This table presents the minimum direct gap, effective electron mass and effective hole mass of 9 crystals that contain magnesium. The values were computed with BEEF-vdW using VASP.

| crystal | structure | minimum direct gap (eV) | electron mass (mₑ) | hole mass (mₑ) |
|---|---|---|---|---|
| Mg2Al2Te2S3 | P-3m1 | 2.85 | 0.368 | 0.4 |
| MgSn3C4N8 | R-3m | 2.13 | 0.624 | 0.6 |
| Mg2Sc2Te2S3 | P-3m1 | 2.00 | 4.312 | 4.0 |
| Mg2AlAgSe4 | I-42m | 1.90 | 0.175 | 1.7 |
| MgBeSi2As4 | I-4 | 1.35 | 0.239 | 0.2 |
| MgCdGe2P4 | I-4 | 1.21 | 0.122 | 0.3 |
| MgCdSn2P4 | I-4 | 0.82 | 0.087 | 0.2 |
| MgSnPbS3 | P3m1 | 0.78 | 0.322 | 0.2 |
| MgBeGe2As4 | I-4 | 0.56 | 0.203 | 0.1 |

A larger minimum direct gap is usually accompanied by a larger effective hole mass in this table. An exception is Mg2Al2Te2S3 compared with Mg2Sc2Te2S3. Its minimum direct gap is larger: 2.85 eV versus 2.00 eV. Its effective hole mass is smaller: 0.4 mₑ versus 4.0 mₑ. Among the crystals in the table, Mg2Sc2Te2S3 has the largest effective hole mass, at 4.0 mₑ, while MgBeGe2As4 has the smallest, at 0.1 mₑ.